Here we collect the ionisation energy, electron affinity and band gap of 8 films with (100) faces that contain germanium. Every value was calculated with LDA, using CP2K. The structures used here come from an earlier relaxation with PBE.

```
crystal	crystal structure	film	ionisation energy (eV)	electron affinity (eV)	band gap (eV)
Si2Ge3Sn(100)	I-4m2	8.2 Å, H-capped	4.255	3.34	0.915
Si4Ge(100)	C2/m	11.3 Å, H-capped	4.799	3.66	1.140
SiGe6(100)	C2/m	16.3 Å, H-capped	4.231	3.69	0.545
Ge3SnPb2(100)	I-4m2	4.5 Å	4.590	4.18	0.415
Sc2GeTe3Se(100)	Imm2	14.5 Å	5.098	4.58	0.514
Si3GeC2(100)	Imm2	8.1 Å	5.244	5.02	0.228
GeSnO4(100)	P-42_1m	7.0 Å	8.294	6.88	1.418
TiGeO4(100)	Cmmm	9.7 Å	7.773	6.96	0.811
```

In this table, the band gap and the ionisation energy show no clear relation to each other. No crystal here goes above the band gap of GeSnO4(100), which is 1.418 eV, or below that of Si3GeC2(100), which is 0.228 eV.